Results for point defects in crystals that contain silver, change in volume per atom, density of states near the Fermi level and distance to the site's neighbours

The table lists change in volume per atom, density of states near the Fermi level and distance to the site's neighbours for 11 point defects in crystals that contain silver, all calculated with PBE in Quantum ESPRESSO.

| crystal | crystal structure | defect | change in volume (%) | DOS within 0.4 eV of the Fermi level (states/eV per atom) | mean distance to neighbours (Å) |
|---|---|---|---|---|---|
| ScAg | CsCl type | Ta-doped, cell of 32 atoms | −0.897 | 1.05 | 2.9308 |
| Ni4CuAgSn2 | R-3m | 25% Mn | 3.914 | 0.63 | 2.8726 |
| Al2NiAgRu | I4mm | Pd-doped, cell of 25 atoms | 0.716 | 0.42 | 2.7259 |
| Al2CuAg | P-6m2 | 25% In | 4.350 | 0.36 | 2.9445 |
| Al4Ni2AgRu | R-3m | 25% Si | −1.617 | 0.36 | 2.7300 |
| MgAgSb | P4/nmm | Bi-doped, cell of 24 atoms | 0.774 | 0.32 | 3.1152 |
| Al6CoAg3 | P3m1 | Pb-doped, cell of 30 atoms | 3.232 | 0.30 | 2.6088 |
| Ag5Hg | P3m1 | 10% Au | −0.084 | 0.27 | 2.9603 |
| Ag | fcc | 6.25% Au | 0.026 | 0.27 | 2.9343 |
| Mg2Zn2AgAu | P-6m2 | Cd-doped, cell of 36 atoms | 1.458 | 0.26 | 2.7482 |
| Ag5Pb2O6 | P-31m | 25% Al | −6.651 | 0.08 | 1.9941 |

Across these crystals, change in volume per atom and density of states near the Fermi level do not follow each other in any evident way. At the top of the range sits Ta-doped ScAg, with a density of states near the Fermi level of 1.05 states/eV per atom. Ag5Pb2O6 with 25% Al is at the bottom with 0.08 states/eV per atom.